Calculated maximum atomic spin moment and density of states near the Fermi level of crystals that contain manganese

The table below lists the maximum atomic spin moment and density of states near the Fermi level of 10 crystals that contain manganese, as I calculated them with vdW-DF-cx in VASP. The structures used here were relaxed beforehand with PBEsol. The column with the mean atomic mass is taken from the formula, not from the calculations.

| crystal | mean atomic mass (u) | max. spin moment of an atom (μB) | DOS within 0.2 eV of the Fermi level (states/eV per atom) |
|---|---|---|---|
| NbMnPb (P-62m) | 118.3 | 3.08 | 0.8 |
| MnCoRu2Ge2 (P3m1) | 76.9 | 3.10 | 0.5 |
| MnCoMo2Ge2 (P3m1) | 75.2 | 2.67 | 0.7 |
| MnFeNi5Pt (P4/mmm) | 74.9 | 3.28 | 0.8 |
| NbMnGe (P-62m) | 73.5 | 0.81 | 0.7 |
| MnCoGe2 (C2/m) | 64.8 | 0.83 | 0.7 |
| MnFe2CoGe2 (P3m1) | 61.8 | 2.77 | 0.6 |
| MnCr2CoGe2 (P3m1) | 60.5 | 2.19 | 0.9 |
| NbMnSi (P-62m) | 58.6 | 0.67 | 0.7 |
| MnFeCo (P3m1) | 56.6 | 0.58 | 1.4 |

No crystal here has a maximum atomic spin moment above that of MnFeNi5Pt (3.28 μB) or below that of MnFeCo (0.58 μB). In most pairs of crystals, the one with the higher mean atomic mass also has the larger maximum atomic spin moment. One deviation concerns NbMnPb and MnFeNi5Pt: with 118.3 u against 74.9 u, NbMnPb has the higher mean atomic mass, yet its maximum atomic spin moment, 3.08 μB, is smaller than the 3.28 μB of MnFeNi5Pt. A similar mean atomic mass does not mean a similar maximum atomic spin moment here: MnFeNi5Pt (74.9 u) and NbMnGe (73.5 u) have a maximum atomic spin moment of 3.28 μB and 0.81 μB.